## Computed minimum optical phonon frequency, mean nearest-neighbour distance, bulk modulus and shear modulus for crystals of space group P-43m

We tabulate the minimum optical phonon frequency, mean nearest-neighbour distance, bulk modulus and shear modulus for 8 crystals of space group P-43m. Every entry was calculated. The method is LDA, and the program is the unnamed code.

```
crystal   min. optical phonon at Γ (cm⁻¹)  mean nearest-neighbour distance (Å)  bulk modulus (GPa)  shear modulus (GPa)
Al3BN4                             338.73                                 1.72              241.69               151.56
Si3SnC4                            221.76                                 1.93              205.16               153.06
Al4PN3                             241.77                                 1.98              162.63                85.88
SiSn3C4                            142.29                                 2.00              162.83               106.22
Al3BP4                             150.96                                 2.15              103.96                59.77
Al3BAs4                            102.01                                 2.24               86.83                50.88
In4SbP3                             53.13                                 2.57               62.95                29.22
ZnCd3Te4                            35.67                                 2.67               48.27                17.35
```

ZnCd3Te4 has the largest mean nearest-neighbour distance in the table, at 2.67 Å. Al3BN4 has the smallest, at 1.72 Å. The bulk modulus mostly falls as the mean nearest-neighbour distance grows. A few crystals may break this pattern. An exception: SiSn3C4 has a mean nearest-neighbour distance of 2.00 Å, above the 1.98 Å of Al4PN3. Its bulk modulus, 162.83 GPa, is higher than the 162.63 GPa of Al4PN3.